# Density of states near the Fermi level, density and mean nearest-neighbour distance of crystals that contain lanthanum

I ran PW91 calculations in VASP for 15 crystals that contain lanthanum, and the table collects their density of states near the Fermi level, density and mean nearest-neighbour distance.

| crystal | structure | DOS within 0.2 eV of the Fermi level (states/eV per atom) | density (g/cm³) | mean nearest-neighbour distance (Å) |
|---|---|---|---|---|
| LaAgBiSb | P4/nmm | 0.279 | 8.6 | 3.0910 |
| LaCu2Si2 | I4/mmm | 0.290 | 6.2 | 2.5879 |
| LaC2 | I4/mmm | 0.349 | 5.3 | 1.7418 |
| LaRu2Si2 | I4/mmm | 0.444 | 7.3 | 2.5716 |
| LaRu2Ge2 | I4/mmm | 0.473 | 8.4 | 2.6356 |
| LaPt2Si | R-3m | 0.484 | 11.2 | 2.6900 |
| LaRu2P2 | I4/mmm | 0.545 | 7.5 | 2.5234 |
| LaB2 | I4/mmm | 0.559 | 4.7 | 1.9314 |
| LaPd2Si | R-3m | 0.562 | 7.7 | 2.6964 |
| LaCu2Si | R-3m | 0.595 | 6.5 | 2.5960 |
| LaPdBiSb | P4/nmm | 0.642 | 8.8 | 3.0183 |
| LaNi2Si | R-3m | 0.714 | 6.7 | 2.5279 |
| LaAlGe | P4/nmm | 0.729 | 5.7 | 2.8751 |
| LaNi2Si2 | I4/mmm | 0.763 | 6.3 | 2.5194 |
| LaCo2Si | R-3m | 0.890 | 6.8 | 2.4826 |

Density of states near the Fermi level ranges from 0.279 states/eV per atom for LaAgBiSb up to 0.890 states/eV per atom for LaCo2Si. Knowing the density of a crystal here tells you little about its density of states near the Fermi level.

LaCu2Si2 and LaNi2Si2 have nearly the same density (6.2 g/cm³ and 6.3 g/cm³), but clearly different densities of states near the Fermi level (0.290 states/eV per atom and 0.763 states/eV per atom). LaNi2Si 0.714 states/eV per atom, LaPd2Si 0.562 states/eV per atom, LaPt2Si 0.484 states/eV per atom: replacing one element by heavier members of its group lowers the density of states near the Fermi level at every step.